Exercise: mean nearest-neighbour distance and formation energy of crystals that contain antimony

Each row of the table is one of 9 crystals that contain antimony. The columns give mean nearest-neighbour distance and formation energy, calculated with SevenNet-0+D3(BJ) and the program SevenNet 0.13.0.

| crystal | mean nearest-neighbour distance (Å) | formation energy (eV/atom) |
|---|---|---|
| SbPO4 (P2_1/m) | 1.629 | −1.9672 |
| TaIn2SbO8 (Cm) | 2.004 | −1.8866 |
| TaBi2SbO8 (Cm) | 2.024 | −1.8989 |
| NaSr3SbO6 (R-3c) | 2.191 | −2.5186 |
| Sb2Se3 (Pnnm) | 2.708 | −0.2884 |
| BiSbS2I2 (Pmn2_1) | 2.777 | −0.6138 |
| BiSbSe3 (R3m) | 2.865 | −0.3649 |
| ScSb3Te5Se (Cm) | 2.875 | −0.4081 |
| BiSbTe3 (Cm) | 3.051 | −0.1988 |

Next we compare the mean nearest-neighbour distance with the formation energy. Crystals with a larger mean nearest-neighbour distance mostly have a higher formation energy as well. An exception to the trend: NaSr3SbO6 has a larger mean nearest-neighbour distance than TaIn2SbO8 (2.191 Å against 2.004 Å), but a lower formation energy (−2.5186 eV/atom against −1.8866 eV/atom). We find the same kind of exception for ScSb3Te5Se and Sb2Se3. Here ScSb3Te5Se has the larger mean nearest-neighbour distance, 2.875 Å compared with 2.708 Å. Its formation energy should then follow the tendency. Instead, the formation energy of ScSb3Te5Se is lower, at −0.4081 eV/atom compared with −0.2884 eV/atom for Sb2Se3.